The following values of the maximum atomic spin moment and density of states near the Fermi level refer to 9 crystals of four elements and were obtained from PBE calculations performed with CP2K. The calculations start from structures that had already been relaxed at the PBEsol level. Unlike the other columns, the mean atomic mass is obtained from the formula alone and not from the calculations.

```
crystal      structure  max. spin moment of an atom (μB)  DOS within 0.2 eV of the Fermi level (states/eV per atom)  mean atomic mass (u)
MnCo2Ni4Ru       P-4m2                              3.43                                                       1.09                 63.58
Pd3Ru3Si2Ge        P-6                              0.03                                                       0.94                 83.47
MnFeCo2Ni4        Pmm2                              3.12                                                       0.92                 57.93
V2NiPtSi2          R3m                              1.50                                                       0.87                 68.64
VMnCS             P3m1                              2.45                                                       0.64                 37.49
MnFe2PtGe2        P3m1                              3.44                                                       0.62                 84.49
Ba2RuSnO6        Fm-3m                              1.52                                                       0.45                 59.04
KCrSbO3           Imm2                              3.05                                                       0.29                 43.48
CdFePb2O4         Pmmm                              3.02                                                       0.26                 80.83
```

Comparing the density of states near the Fermi level with the maximum atomic spin moment across the table reveals no evident trend.